# The mean nearest-neighbour distance and surface energy of films with (100) faces

The table below holds the mean nearest-neighbour distance and surface energy of 9 films with (100) faces. All values were calculated with LDA in GPAW.

| crystal | crystal structure | film | mean nearest-neighbour distance (Å) | surface energy (J/m²) |
|---|---|---|---|---|
| Sc3AlIn2N6(100) | C2/m | 4.7 Å | 2.0692 | 2.28 |
| Ga3Ru(100) | P4_2/mnm | 9.6 Å | 2.4363 | 2.21 |
| ZrSiS(100) | P4/nmm | 7.0 Å | 2.4909 | 1.85 |
| SrAg2Sn2(100) | I4/mmm | 9.2 Å | 2.8260 | 0.89 |
| Ga2InAs3(100) | Imm2 | 8.1 Å | 2.4539 | 0.71 |
| CuBiSeO(100) | P4/nmm | 7.7 Å | 2.2479 | 0.63 |
| K2NiAs2(100) | Cmcm | 12.8 Å | 2.6455 | 0.39 |
| TiBrCl(100) | P4/nmm | 11.0 Å | 2.5330 | 0.34 |
| ScIn3Te4(100) | I-42m | 8.3 Å | 2.9018 | 0.25 |

The mean nearest-neighbour distance of ScIn3Te4(100), 2.9018 Å, is the largest in the table, and that of Sc3AlIn2N6(100), 2.0692 Å, is the smallest. On the whole, the surface energy falls as the mean nearest-neighbour distance rises, though not in every case. A counterexample is ZrSiS(100), whose mean nearest-neighbour distance of 2.4909 Å is larger than the 2.2479 Å of CuBiSeO(100), while its surface energy, 1.85 J/m², is higher than the 0.63 J/m² found for CuBiSeO(100). The mean nearest-neighbour distance hardly separates Ga3Ru(100) from Ga2InAs3(100), at 2.4363 Å and 2.4539 Å, while the surface energy does, at 2.21 J/m² and 0.71 J/m².